## Crystals of space group P3m1 that contain iodine, calculated lattice parameter a and maximum zone-centre phonon frequency without LO shift

We calculated lattice parameter a and maximum zone-centre phonon frequency without LO shift for 6 crystals of space group P3m1 that contain iodine with PBEsol, using VASP 6.6.1. The table gives the results.

```
crystal   a (Å)  max. phonon at Γ, no LO shift (cm⁻¹)
MgZnPI   4.2749                                391.51
Li2ICl   4.1979                                390.98
Zn2PI    4.0283                                351.55
MgZnAsI  4.3920                                330.36
MgZnSbI  4.6948                                291.51
MgZnBiI  4.8053                                268.24
```

MgZnPI has the highest maximum zone-centre phonon frequency without LO shift in the table, 391.51 cm⁻¹. The lowest maximum zone-centre phonon frequency without LO shift, 268.24 cm⁻¹, belongs to MgZnBiI. The maximum zone-centre phonon frequency without LO shift and the lattice parameter a largely run against each other: a higher maximum zone-centre phonon frequency without LO shift usually comes with a smaller lattice parameter a. Against this tendency, MgZnPI has a higher maximum zone-centre phonon frequency without LO shift than Zn2PI (391.51 cm⁻¹ against 351.55 cm⁻¹) and still a larger lattice parameter a (4.2749 Å against 4.0283 Å). The series MgZnPI 391.51 cm⁻¹, MgZnAsI 330.36 cm⁻¹, MgZnSbI 291.51 cm⁻¹, MgZnBiI 268.24 cm⁻¹ varies one element down a group, and the maximum zone-centre phonon frequency without LO shift goes down with every step.